Defect formation energy and maximum gap near the Fermi level calculated for point defects in crystals that contain gallium

The following table summarizes the defect formation energy and maximum gap near the Fermi level of 13 point defects in crystals that contain gallium, as calculated with CP2K at the PBE+D3(BJ) level.

| crystal | crystal structure | defect | defect formation energy (eV) | max. gap near the Fermi level (eV) |
|---|---|---|---|---|
| Ga2TeSe | P-6m2 | Se interstitial, cell of 33 atoms | 1.7 | 0.389 |
| Ga4TeSe3 | P3m1 | Ga vacancy (site 1 of 4), cell of 31 atoms | 2.6 | 0.528 |
| GaSBr | Pmmn | Br vacancy, cell of 23 atoms | 2.4 | 1.244 |
| GaAlAs2 | P3m1 | Al interstitial, −0.8% biaxial strain in the (0001) plane, cell of 37 atoms | 2.1 | 0.839 |
| Ga3InS4 | P3m1 | S vacancy (site 3 of 4), cell of 31 atoms | 3.3 | 0.507 |
| Ga8Se7S | P3m1 | H interstitial, cell of 49 atoms | 1.5 | 0.688 |
| Al3Ga5Se8 | P3m1 | Se vacancy (site 6 of 8), cell of 47 atoms | 2.9 | 0.645 |
| Ga3InSe4 | P3m1 | Ga vacancy (site 1 of 3), cell of 31 atoms | 2.6 | 0.382 |
| Ga2InSe3 | P3m1 | In vacancy (site 2 of 2), cell of 35 atoms | 2.2 | 0.312 |
| Al2Ga2BP5 | R3m | P-on-Ga antisite (site 2 of 2), cell of 30 atoms | 2.5 | 0.766 |
| Ga8Se5S3 | Cm | S interstitial, cell of 33 atoms | 0.2 | 0.836 |
| Ga2In2Se3S | P3m1 | Se-on-S antisite, +1% biaxial strain in the (0001) plane, cell of 32 atoms | 0.2 | 0.223 |
| Ga2SeS | P-6m2 | S-on-Se antisite, cell of 72 atoms | -0.4 | 0.924 |

Among the crystals considered, the Br vacancy in GaSBr has the largest maximum gap near the Fermi level, at 1.244 eV, while the smallest maximum gap near the Fermi level, 0.223 eV, is obtained for the Se-on-S antisite in Ga2In2Se3S. When the defect formation energy is compared with the maximum gap near the Fermi level, no clear pattern emerges. For the Al interstitial in GaAlAs2 and the S interstitial in Ga8Se5S3, the maximum gap near the Fermi level is practically identical, at 0.839 eV and 0.836 eV, whereas the defect formation energy differs markedly, at 2.1 eV and 0.2 eV.